## Crystals of four elements: minimum direct gap and effective electron mass

Listed here are 17 crystals of four elements with their minimum direct gap and effective electron mass. I obtained every value from revTPSS calculations run in VASP. The geometries come from a prior relaxation with PBE.

| crystal | minimum direct gap (eV) | electron mass (mₑ) |
|---|---|---|
| Al2InBN4 (P3m1) | 1.0 | 0.3 |
| Sn3PO4F3 (R3) | 4.1 | 0.9 |
| Li2GeTeO6 (R3) | 2.0 | 0.5 |
| MgGe2PbN4 (Cm) | 1.4 | 0.6 |
| Zr6HfGeO16 (C2) | 4.3 | 1.6 |
| ScTaSi2O8 (I-4m2) | 3.9 | 1.7 |
| TaAlSi2O8 (I-4m2) | 4.3 | 1.3 |
| BaZn4Pb7S12 (Pm) | 1.6 | 0.3 |
| Sc3GaInN5 (R3m) | 1.8 | 0.5 |
| BaSrTi2O6 (Pm) | 2.7 | 0.7 |
| NaBiI2F2 (P4mm) | 1.7 | 0.3 |
| Al2B3PN4 (Imm2) | 0.9 | 0.5 |
| TaInSi2O8 (I-4m2) | 3.9 | 1.4 |
| Ba2TiPbO6 (Fm-3m) | 1.4 | 0.4 |
| La3Si2N3O4 (Immm) | 1.4 | 0.5 |
| AlGaBP3 (C222_1) | 1.5 | 0.3 |
| AlGaSbAs (R3m) | 0.5 | 0.1 |

On the whole, the minimum direct gap rises with the effective electron mass, though not for every pair. Al2B3PN4 goes against this. Its effective electron mass is larger than that of BaZn4Pb7S12 (0.5 mₑ against 0.3 mₑ), yet its minimum direct gap is smaller (0.9 eV against 1.6 eV). Another case I noted: the effective electron mass of MgGe2PbN4 is larger than that of NaBiI2F2 (0.6 mₑ and 0.3 mₑ), while its minimum direct gap, at 1.4 eV, is smaller than the 1.7 eV I obtained for NaBiI2F2.